# Worked example: effective electron mass, mean nearest-neighbour distance and effective hole mass of crystals of space group Cm

The table below lists the effective electron mass, mean nearest-neighbour distance and effective hole mass of 11 crystals of space group Cm, all calculated with PBEsol in VASP.

| crystal | electron mass (mₑ) | mean nearest-neighbour distance (Å) | hole mass (mₑ) |
|---|---|---|---|
| Al2Ga4As5P | 0.080 | 2.423 | 0.1 |
| Zn3HgTe3Se | 0.047 | 2.575 | 0.1 |
| MgZn2CdSe3S | 0.119 | 2.427 | 0.3 |
| YGaInN3 | 0.326 | 2.048 | 1.7 |
| Al3Ga2BN6 | 0.319 | 1.787 | 0.7 |
| TaVMoO8 | 1.117 | 1.795 | 2.2 |
| Sc3GaInN5 | 0.459 | 2.187 | 0.5 |
| MgZn2CdSeS3 | 0.159 | 2.380 | 0.4 |
| Cd6Te2Se3S | 0.052 | 2.621 | 0.2 |
| Ga3AlAs4 | 0.047 | 2.451 | 0.1 |
| MgZn4CdTe6 | 0.095 | 2.656 | 0.3 |

Of all the crystals in the table, MgZn4CdTe6 has the largest mean nearest-neighbour distance, 2.656 Å, and Al3Ga2BN6 the smallest, 1.787 Å. As a rule, though not without exceptions, a larger effective electron mass goes together with a smaller mean nearest-neighbour distance in this table. One exception is MgZn4CdTe6 compared with Ga3AlAs4. Its effective electron mass of 0.095 mₑ exceeds the 0.047 mₑ of Ga3AlAs4, while its mean nearest-neighbour distance of 2.656 Å is larger than the 2.451 Å of Ga3AlAs4. Likewise, Sc3GaInN5 has a larger effective electron mass than Al3Ga2BN6 (0.459 mₑ versus 0.319 mₑ), but its mean nearest-neighbour distance is larger, with 2.187 Å for Sc3GaInN5 compared with 1.787 Å for Al3Ga2BN6.

Calculations of this kind do not show whether all of these crystals can actually be made, and some of them exist only on paper.